This table covers substitution energy and change in volume per atom for 13 point defects in crystals that contain oxygen. The numbers come from calculations. They were run in SIESTA with PBE.

```
crystal,crystal structure,defect,substitution energy (eV),change in volume (%)
SiO2,C2,"Ag-doped, cell of 24 atoms",11.08,-3.532
Re2MoO9,Cmmm,"P-doped, cell of 24 atoms",6.74,5.218
Ca4P2O,I4/mmm,"N-doped, cell of 35 atoms",4.56,0.600
ZrO2,P2_1/c,"S-doped, cell of 24 atoms",4.25,4.123
MgO,wurtzite,"In-doped, cell of 36 atoms",3.91,3.130
SiBi12O20,I23,"H-doped, cell of 33 atoms",3.83,-0.772
Mg4SiGeO8,P3m1,"Sn-doped, cell of 28 atoms",3.78,7.883
NaInRe2O8,I-4,"N-doped, cell of 24 atoms",3.45,-8.640
Ba2LaCu3O7,Pmmm,"S-doped, cell of 26 atoms",2.65,4.813
CdSnO3,R32,"Sb-doped, cell of 30 atoms",1.02,0.948
CuOsO3,R-3c,"Ag-doped, cell of 40 atoms",1.00,1.182
ReWO6,P4/mmm,"Nb-doped, cell of 32 atoms",-0.75,1.002
Ti3WO8,Cmmm,"Hf-doped, cell of 24 atoms",-0.88,2.333
```

Among these crystals, Sn-doped Mg4SiGeO8 has the largest change in volume per atom. N-doped NaInRe2O8 has the smallest one. The change in volume per atom and the substitution energy show no clear relation in this table.

The defect energies are for neutral defects. The reference for exchanged atoms is the pure elements.